## Maximum atomic spin moment and gap between filled and empty levels of point defects in crystals that contain magnesium

We tabulate the maximum atomic spin moment and gap between filled and empty levels for 12 point defects in crystals that contain magnesium. Every entry was calculated. The method is r2SCANh, and the program is VASP 6.6.1. Before these calculations, the structures had been relaxed with PBEsol.

```
crystal    crystal structure                                              defect  max. spin moment of an atom (μB)  gap between filled and empty levels (eV)
MgZn4CdO6               Pmm2                          Cu-doped, cell of 24 atoms                             0.724                                      1.49
MgHgTeSe                P3m1                    O interstitial, cell of 37 atoms                             0.001                                      0.77
MgCdS2                  P3m1                          Ag-doped, cell of 36 atoms                             0.192                                      0.37
MgCdSeS                  R3m                    H interstitial, cell of 29 atoms                             0.095                                      0.36
MgCdTe2                 P3m1                        Mg vacancy, cell of 35 atoms                             0.176                                      0.24
MgSe             zinc blende                          In-doped, cell of 54 atoms                             0.242                                      0.18
MgZnTe2                 P3m1  11.1% In, −0.8% biaxial strain in the (0001) plane                             0.226                                      0.06
MgZnO2                 I-42d    25% Li, +0.75% biaxial strain in the (001) plane                             0.157                                      0.00
Mg2TiO4                 Imma          Mg vacancy (4-fold site), cell of 27 atoms                             0.510                                      0.00
MgCdSn2O6                 R3                                              25% Al                             0.129                                      0.00
Mg2SnO4               spinel                          In-doped, cell of 28 atoms                             0.195                                      0.00
Mg3ZnO4                 R-3m                        Zn vacancy, cell of 31 atoms                             0.240                                      0.00
```

Knowing the gap between filled and empty levels does not help to predict the maximum atomic spin moment for these crystals. Cu-doped MgZn4CdO6 has the largest maximum atomic spin moment in the table, at 0.724 μB. The O interstitial in MgHgTeSe has the smallest, at 0.001 μB.